Below are 9 point defects in crystals that contain oxygen with their maximum gap near the Fermi level, distance to the site's neighbours and change in volume per atom. All values were calculated with HSE06 in the unnamed code.

| crystal | crystal structure | defect | max. gap near the Fermi level (eV) | mean distance to neighbours (Å) | change in volume (%) |
|---|---|---|---|---|---|
| MgBi2O6 | P4_2/mnm | 12.5% As | 1.185 | 1.88 | −3.235 |
| Ta2O5 | Pmmn | 6.25% Sb | 3.869 | 1.98 | −0.244 |
| ZrO2 | Pca2_1 | Sn-doped, cell of 24 atoms | 5.471 | 2.16 | 0.767 |
| TiO2 | I4_1/amd | Na-doped, cell of 54 atoms | 2.924 | 2.29 | 3.309 |
| SrZrO3 | Pnma | 4.17% P | 1.665 | 2.47 | 3.387 |
| SnO2 | rutile | 6.25% Se | 1.543 | 2.45 | 6.051 |
| Al2O3 | R-3c | 4.17% Br | 6.678 | 2.29 | 7.246 |
| CaGe2O5 | P-1 | 10% Se | 3.257 | 2.38 | 8.672 |
| LiO | P6_3/mmc | K-doped, cell of 32 atoms | 4.359 | 2.30 | 12.048 |

The distance to the site's neighbours is largest for SrZrO3 with 4.17% P, at 2.47 Å, and smallest for MgBi2O6 with 12.5% As, at 1.88 Å. On the whole, crystals with a larger change in volume per atom also have a larger distance to the site's neighbours, though not without exceptions. K-doped LiO has a larger change in volume per atom than SrZrO3 with 4.17% P (12.048 % against 3.387 %), but its distance to the site's neighbours, 2.30 Å, is smaller than that of SrZrO3 with 4.17% P, 2.47 Å.